Table of change in volume per atom and distance to the site's neighbours for zirconium-doped crystals

Below are the change in volume per atom and distance to the site's neighbours of 15 zirconium-doped crystals. All values come from PBEsol calculations run in VASP.

```
crystal    crystal structure                                                                defect  change in volume (%)  mean distance to neighbours (Å)
HfAl2               P6_3/mmc                                            Zr-doped, cell of 36 atoms                 0.206                            3.108
LaB6                   Pm-3m                                            Zr-doped, cell of 28 atoms                -0.802                            3.081
ThB6                   Pm-3m                                            Zr-doped, cell of 28 atoms                 0.199                            3.066
Ti4Nb3Al9             P4/mmm                                            Zr-doped, cell of 32 atoms                 1.162                            2.881
TiSi                    Cmmm   Zr-doped, +1.2% biaxial strain in the (100) plane, cell of 32 atoms                 1.095                            2.809
ScRu               CsCl type                                            Zr-doped, cell of 32 atoms                 0.379                            2.733
LaAlO3                  Imma                                            Zr-doped, cell of 40 atoms                -0.361                            2.614
LuNiSb          half-Heusler                                            Zr-doped, cell of 24 atoms                -0.735                            2.600
Hf2CN                   R-3m  Zr-doped, −0.5% biaxial strain in the (0001) plane, cell of 32 atoms                 0.141                            2.294
La2O3                  P-3m1                                            Zr-doped, cell of 30 atoms                -2.458                            2.256
Sc2GaN3               I4/mmm                                            Zr-doped, cell of 30 atoms                 1.279                            2.218
HfTiN2                P4/mmm                                            Zr-doped, cell of 32 atoms                 0.321                            2.211
HfO2                  Pca2_1                                            Zr-doped, cell of 24 atoms                 0.419                            2.152
SnSiO4                  Cmmm     Zr-doped, +2% biaxial strain in the (001) plane, cell of 24 atoms                 0.122                            2.069
YNbO4                   C2/c                                            Zr-doped, cell of 24 atoms                 0.827                            2.013
```

Of all entries, Zr-doped Sc2GaN3 has the largest change in volume per atom (1.279 %) and Zr-doped La2O3 the smallest (-2.458 %). No clear connection between the distance to the site's neighbours and the change in volume per atom appears in these data.